Calculated distance to the site's neighbours and density of states near the Fermi level of point defects in crystals that contain aluminium

This table covers 20 point defects in crystals that contain aluminium. For each, it gives the distance to the site's neighbours and density of states near the Fermi level. We calculated them with r2SCAN in VASP 6.6.1.

| crystal | crystal structure | defect | mean distance to neighbours (Å) | DOS within 0.4 eV of the Fermi level (states/eV per atom) |
|---|---|---|---|---|
| TiCr3Al2C2 | P3m1 | 16.7% Nb | 2.1720 | 0.634 |
| AlMoB | Cmcm | V-doped, cell of 30 atoms | 2.3003 | 0.211 |
| BaAlSi | P-6m2 | 25% Ga | 2.5084 | 0.475 |
| V2AlC | P6_3/mmc | 25% Cl | 2.5229 | 0.631 |
| Al4RhIr | P4/mmm | Ni-doped, cell of 24 atoms | 2.5535 | 0.314 |
| AlFe3 | Fm-3m | 12.5% Pb | 2.6174 | 0.756 |
| AlBSb2 | R3m | Zn-doped, cell of 28 atoms | 2.6326 | 0.144 |
| AlMo4S8 | F-43m | Sb-doped, cell of 26 atoms | 2.6454 | 0.371 |
| AlIr | CsCl type | 3.12% Pb | 2.6886 | 0.391 |
| AlCuPt2 | P4/mmm | Ge-doped, cell of 32 atoms | 2.7157 | 0.201 |
| Al2Cu | CdI2 type | 25% Zn | 2.7212 | 0.294 |
| Al4Cu | I4/mmm | 5% Ge | 2.7728 | 0.309 |
| AlCu | C2/m | 20% Hg | 2.7812 | 0.228 |
| Al7Co | P2/m | 3.57% Ge | 2.8343 | 0.418 |
| Al10WMo | P312 | Sn-doped, cell of 36 atoms | 2.8469 | 0.195 |
| ZrAl3 | I4/mmm | 12.5% Ta | 2.8621 | 0.259 |
| CaAl2 | cubic Laves | Sn-doped, cell of 24 atoms | 2.9312 | 0.446 |
| Ti2AlC | P6_3/mmc | Ga-doped, cell of 32 atoms | 2.9626 | 0.362 |
| ScAl2 | cubic Laves | Hf-doped, cell of 24 atoms | 3.1425 | 0.462 |
| La3Al11 | Immm | 11.1% Hf | 3.3478 | 0.372 |

Knowing the density of states near the Fermi level of a crystal here says little about its distance to the site's neighbours. La3Al11 with 11.1% Hf has the largest distance to the site's neighbours in the table, 3.3478 Å. TiCr3Al2C2 with 16.7% Nb has the smallest, 2.1720 Å. The density of states near the Fermi level of Sb-doped AlMo4S8 (0.371 states/eV per atom) is close to that of La3Al11 with 11.1% Hf (0.372 states/eV per atom). The distance to the site's neighbours is not. It is 2.6454 Å for Sb-doped AlMo4S8 and 3.3478 Å for La3Al11 with 11.1% Hf.